Table of product of resistivity and mean free path, elastic constant C44 and c-axis Drude plasma energy for crystals that contain nitrogen

We use the unnamed code to calculate, with r2SCAN, the product of resistivity and mean free path, elastic constant C44 and c-axis Drude plasma energy of 13 crystals that contain nitrogen. The table collects the results.

```
crystal,resistivity × mean free path (×10⁻¹⁶ Ω m²),C44 (GPa),c-axis Drude plasma energy (eV)
TaN (wurtzite),47.0,57.3,1.7
ZrMoN2 (P-6m2),19.6,145.7,2.3
Ta2VN3 (P-6),31.8,177.1,2.7
TaN (P-62m),36.1,202.6,3.2
ZrHf2C2N (P3m1),16.1,197.1,4.3
TaMoN (R3m),10.3,45.5,4.5
TaWMoN3 (P3m1),8.9,126.7,4.5
Ti2MoN3 (I4/mmm),6.3,89.1,4.9
TaMoN2 (P-6m2),8.8,153.0,5.5
TaVN (P3m1),9.7,107.2,5.6
ZrTaN2 (P-6m2),13.1,140.8,5.7
HfTi2CN2 (I4/mmm),8.5,188.6,6.6
TaMoN (P3m1),6.8,82.2,7.3
```

In this table, the elastic constant C44 and the product of resistivity and mean free path show no clear relation. Of all entries, TaN (P-62m) shows the highest elastic constant C44 (202.6 GPa), while TaMoN (R3m) shows the lowest elastic constant C44 (45.5 GPa).